Crystals of four elements: mean nearest-neighbour distances

VASP calculations at the PBE level provide the mean nearest-neighbour distances listed here for 9 crystals of four elements. The mean atomic mass is not a calculated result but follows from the formula.

```
crystal      structure  mean nearest-neighbour distance (Å)  mean atomic mass (u)
GaIn2AuSb4         R3m                                2.747                   123
PdPtSiGe          P2_1                                2.487                   101
Cu7Ag2Sn2Sb       P3m1                                2.674                    85
BaSrRu2O6         Amm2                                2.132                    52
Ba2TiRuO6       P4/mmm                                2.172                    52
Cs2NaMoF6        Fm-3m                                2.338                    50
ZrHfTi2Si8        C222                                2.601                    49
NaLiZr4O8        F-43m                                2.168                    37
KV2SbO8            R-3                                1.852                    33
```

Of all entries, GaIn2AuSb4 has the largest mean nearest-neighbour distance, at 2.747 Å, and KV2SbO8 the smallest, at 1.852 Å. Mean atomic mass and mean nearest-neighbour distance tend to rise together here: a larger mean nearest-neighbour distance mostly comes with a higher mean atomic mass. Against the tendency, ZrHfTi2Si8 has a larger mean nearest-neighbour distance than BaSrRu2O6 (2.601 Å against 2.132 Å) and still a mean atomic mass that is lower, 49 u against 52 u.